# Table of density of states near the Fermi level, work function and surface energy for films with (11-20) faces

This table covers 9 films with (11-20) faces. For each one it gives the density of states near the Fermi level, work function and surface energy. We calculated these with PBEsol, using GPAW 26.7.0.

```
crystal         crystal structure   film  DOS within 0.2 eV of the Fermi level (states/eV per atom)  work function (eV)  surface energy (J/m²)
PtTeS(11-20)                 P3m1  9.6 Å                                                      0.421                5.05                    1.0
PtTe(11-20)                  R-3m  6.0 Å                                                      0.691                4.65                    1.1
Fe2TeSe(11-20)              P-6m2  7.8 Å                                                      1.135                4.48                    0.8
PdBi(11-20)             NiAs type  6.4 Å                                                      0.747                4.45                    0.9
Al4CdPt(11-20)               R-3m  8.5 Å                                                      0.355                4.25                    1.2
CdAu(11-20)                  R-3m  9.0 Å                                                      0.349                4.18                    0.9
Nb2CS(11-20)             P6_3/mmc  8.2 Å                                                      0.536                4.09                    2.2
HfN(11-20)               wurtzite  6.9 Å                                                      0.469                3.74                    1.4
Hf2HC(11-20)                 R-3m  9.8 Å                                                      0.517                3.45                    2.9
```

In most cases, a larger work function goes with a lower surface energy. There may be exceptions. An exception is PtTe(11-20). Its work function is larger than that of CdAu(11-20), at 4.65 eV against 4.18 eV. Its surface energy is higher, though, at 1.1 J/m² against 0.9 J/m². PtTeS(11-20) and Fe2TeSe(11-20) do not follow the trend either. The surface energy of PtTeS(11-20) (1.0 J/m²) is higher than the surface energy of Fe2TeSe(11-20) (0.8 J/m²). This is even though the work function of PtTeS(11-20) (5.05 eV) is larger than that of Fe2TeSe(11-20) (4.48 eV). The largest work function belongs to PtTeS(11-20), with 5.05 eV. The smallest work function belongs to Hf2HC(11-20), with 3.45 eV.